For 8 crystals that contain iodine, band gaps as calculated with MS2 using VASP 6.6.1. Structures were relaxed beforehand with PBE. Mean atomic mass: from the formula, not from the calculations.

```
crystal  structure  band gap (eV)  mean atomic mass (u)
KAgIBr         R3m            2.5                    88
AlI3O9        P6_3            3.6                    42
Cu2IF       Pmc2_1            1.3                    68
CuAgIBr        R3m            0.9                    95
MnHI      P6_3/mmc            0.4                    61
Ti2IN        P-6m2            0.0                    59
Cu2IBr      Pmc2_1            1.0                    83
RbAgIBr        R3m            2.5                   100
```

AlI3O9 has the largest band gap (3.6 eV), and Ti2IN has the smallest band gap (0.0 eV). No clear link between mean atomic mass and band gap appears here.